### Values of maximum atomic spin moment and density of states near the Fermi level in crystals of three elements

Here are 16 crystals of three elements with their maximum atomic spin moment and density of states near the Fermi level. The values were calculated with PBE, using VASP. The mean atomic mass is not a result of the calculations. It follows directly from the formula.

| crystal | max. spin moment of an atom (μB) | mean atomic mass (u) | DOS within 0.2 eV of the Fermi level (states/eV per atom) |
|---|---|---|---|
| VCrO4 (Cmmm) | 2.311 | 27.8 | 0.359 |
| NaV2S4 (P2/m) | 0.872 | 36.2 | 0.607 |
| MnCr3Si4 (R3) | 1.402 | 40.4 | 0.814 |
| Cr2CuS4 (C2/m) | 1.298 | 42.3 | 0.483 |
| KNi2S2 (I4/mmm) | 0.314 | 44.1 | 1.178 |
| LaTiO3 (R-3) | 0.741 | 47.0 | 0.427 |
| AlFe2Co (P4/mmm) | 2.424 | 49.4 | 0.848 |
| Cd3CuO4 (C2/m) | 0.557 | 58.1 | 0.254 |
| FeCo3Ni4 (P2/m) | 2.653 | 58.4 | 1.133 |
| MnZn2Cu (P4/mmm) | 2.833 | 62.3 | 0.499 |
| MnGaGe (P4/nmm) | 2.096 | 65.8 | 0.589 |
| Al5Co3Ir2 (P-6m2) | 1.788 | 69.6 | 0.976 |
| Fe2Co3Pt2 (I4/mmm) | 2.762 | 96.9 | 1.071 |
| FeAuPd6 (P4/mmm) | 3.295 | 111.4 | 0.978 |
| MnAuSb (half-Heusler) | 4.151 | 124.6 | 0.477 |
| FePtIr6 (P4/mmm) | 2.551 | 175.5 | 1.231 |

There is a tendency for a larger maximum atomic spin moment to go with a higher mean atomic mass. It is a tendency, not a strict rule. An example that does not fit is VCrO4, whose maximum atomic spin moment of 2.311 μB is larger than the 0.557 μB of Cd3CuO4, while its mean atomic mass, at 27.8 u, is lower than the 58.1 u of Cd3CuO4. If you separate out the 3 crystals that contain sulfur, their mean maximum atomic spin moment is 0.828 μB, compared with 2.274 μB for the rest. MnAuSb has the largest maximum atomic spin moment in the table, at 4.151 μB. The smallest maximum atomic spin moment belongs to KNi2S2, at 0.314 μB.